## Volume per atom and density of crystals of space group Pmmm

Below are volume per atom and density for 15 crystals of space group Pmmm. These are calculated values, obtained with PBE in the unnamed plane-wave code. The atomic mass column is taken from the formula. It was not calculated.

| crystal | mean atomic mass (u) | volume per atom (Å³) | density (g/cm³) |
|---|---|---|---|
| Sc3ZrF2 | 44 | 21.46 | 3.406 |
| AlO2 | 20 | 15.44 | 2.114 |
| NaC4 | 14 | 10.56 | 2.233 |
| Si2O | 24 | 13.19 | 3.029 |
| PdPtSe2 | 115 | 22.40 | 8.515 |
| SrC4 | 27 | 11.02 | 4.088 |
| Cd | 112 | 27.31 | 6.835 |
| Ta5W | 181 | 18.26 | 16.503 |
| Br | 80 | 43.95 | 3.019 |
| WSi2C3 | 46 | 16.83 | 4.540 |
| Al2P | 28 | 20.52 | 2.291 |
| Se | 79 | 28.67 | 4.574 |
| Si4O | 26 | 18.40 | 2.316 |
| Al | 27 | 27.69 | 1.618 |
| AlCu3 | 54 | 12.61 | 7.164 |

For Ta5W the density is 16.503 g/cm³, the highest value here. For Al it is 1.618 g/cm³, the lowest value. Where the density is higher, the mean atomic mass is mostly higher too. Si2O and Al2P go against this tendency. Si2O has the higher density of the two (3.029 g/cm³ against 2.291 g/cm³). Yet its mean atomic mass is lower: 24 u against 28 u. Al2P has the heavier atoms, yet it is less dense than Si2O. Its atoms take up more room: 20.52 Å³ per atom against 13.19 Å³. Density is the mean atomic mass divided by the volume per atom, so the larger volume outweighs the heavier atoms.